This table gives the minimum direct gaps of 10 crystals of two elements, as obtained from r2SCAN calculations carried out in GPAW. The geometries entering these calculations come from a prior relaxation with PBE. Unlike the other columns, the mean atomic mass does not come from the calculations but simply from the formula.

\begin{tabular}{lrrr}
\hline
crystal & structure & minimum direct gap (eV) & mean atomic mass (u) \\
\hline
BeO & P4\_2/mnm & 7.9 & 12.5 \\
BiF3 & Pnma & 5.1 & 66.5 \\
ZrO2 & fluorite & 4.2 & 41.1 \\
GeO2 & P3\_221 & 3.9 & 34.9 \\
TiO2 & P4\_2/nmc & 3.0 & 26.6 \\
SnO2 & I4\_1/amd & 2.3 & 50.2 \\
CeO2 & fluorite & 2.2 & 57.4 \\
TiO2 & rutile & 2.2 & 26.6 \\
AlP & R-3m & 1.0 & 29.0 \\
MoSi2 & P6\_222 & 0.7 & 50.7 \\
\hline
\end{tabular}

For these crystals, the mean atomic mass and the minimum direct gap appear to vary independently of each other. The largest minimum direct gap in the table belongs to BeO, with 7.9 eV, and the smallest minimum direct gap to MoSi2, with 0.7 eV.